Computed density, lattice parameter b, shear modulus and volume per atom of crystals of space group Pm

The table below lists the density, lattice parameter b, shear modulus and volume per atom of 8 crystals of space group Pm, all calculated with LDA in CP2K. Volumes calculated with LDA are usually slightly smaller than measured, which makes the densities slightly too high.

| crystal | density (g/cm³) | b (Å) | shear modulus (GPa) | volume per atom (Å³) |
|---|---|---|---|---|
| ZrTiS6 | 3.73 | 3.453 | 27.27 | 18.42 |
| Si7Sn | 3.12 | 3.878 | 56.95 | 20.98 |
| SbAs3 | 6.29 | 3.904 | 31.78 | 22.87 |
| HgSnTeSe | 8.21 | 4.118 | 15.85 | 26.57 |
| ZnSnTeSe | 5.94 | 4.152 | 17.21 | 27.29 |
| InBi2SbTe4S2 | 7.04 | 4.153 | 18.86 | 28.98 |
| CdSnTeSe | 6.90 | 4.199 | 20.96 | 26.32 |
| Al3GaSb4 | 4.69 | 4.296 | 32.09 | 28.22 |

- The shear modulus is highest for Si7Sn and lowest for HgSnTeSe, with values of 56.95 GPa and 15.85 GPa respectively.
- There is a general tendency for the density to decrease as the shear modulus increases, with some departures from it.
- One departure concerns CdSnTeSe and ZnSnTeSe. The shear modulus is 20.96 GPa for CdSnTeSe and 17.21 GPa for ZnSnTeSe, while the density is 6.90 g/cm³ and 5.94 g/cm³ respectively, so the density of CdSnTeSe is higher despite the higher shear modulus.
- No consistent direction of the shear modulus is seen down the group: ZnSnTeSe 17.21 GPa, CdSnTeSe 20.96 GPa, HgSnTeSe 15.85 GPa.
- Of the crystals in the table, 4 contain tellurium. Their mean shear modulus is 18.22 GPa, while that of the rest is 37.02 GPa.